The formation energy, volume per atom and band gap of crystals that contain fluorine

The following table gives calculated formation energy, volume per atom and band gap for 9 crystals that contain fluorine. The calculations used r2SCAN as implemented in the unnamed code. The mean atomic mass is not a calculated result but follows directly from the chemical formula.

```json
[
  {"crystal": "Na2F3 (R-3c)", "formation energy (eV/atom)": -2.16, "volume per atom (Å³)": 13.407, "band gap (eV)": 0.000, "mean atomic mass (u)": 20.59},
  {"crystal": "CsZnF3 (cubic perovskite)", "formation energy (eV/atom)": -2.75, "volume per atom (Å³)": 14.997, "band gap (eV)": 4.615, "mean atomic mass (u)": 51.06},
  {"crystal": "Na2F (CdI2 type)", "formation energy (eV/atom)": -1.85, "volume per atom (Å³)": 19.314, "band gap (eV)": 0.000, "mean atomic mass (u)": 21.66},
  {"crystal": "BaCa3Cl4F4 (I4mm)", "formation energy (eV/atom)": -3.51, "volume per atom (Å³)": 18.955, "band gap (eV)": 6.126, "mean atomic mass (u)": 39.61},
  {"crystal": "KBiF4 (Cmmm)", "formation energy (eV/atom)": -2.66, "volume per atom (Å³)": 20.298, "band gap (eV)": 3.589, "mean atomic mass (u)": 54.01},
  {"crystal": "RbK5F6 (C2/m)", "formation energy (eV/atom)": -2.91, "volume per atom (Å³)": 19.400, "band gap (eV)": 6.798, "mean atomic mass (u)": 32.91},
  {"crystal": "TiZnF6 (R-3)", "formation energy (eV/atom)": -3.29, "volume per atom (Å³)": 12.913, "band gap (eV)": 4.630, "mean atomic mass (u)": 28.40},
  {"crystal": "Cs3RbF4 (Pm-3m)", "formation energy (eV/atom)": -2.85, "volume per atom (Å³)": 26.121, "band gap (eV)": 6.000, "mean atomic mass (u)": 70.02},
  {"crystal": "CaLiF3 (cubic perovskite)", "formation energy (eV/atom)": -3.66, "volume per atom (Å³)": 10.091, "band gap (eV)": 7.357, "mean atomic mass (u)": 20.80}
]
```

In most pairs of crystals, the one whose band gap is larger has the lower formation energy. Take RbK5F6 and BaCa3Cl4F4. The band gap of RbK5F6 is larger, 6.798 eV against 6.126 eV, but its formation energy, −2.91 eV/atom, is higher than that of BaCa3Cl4F4, −3.51 eV/atom.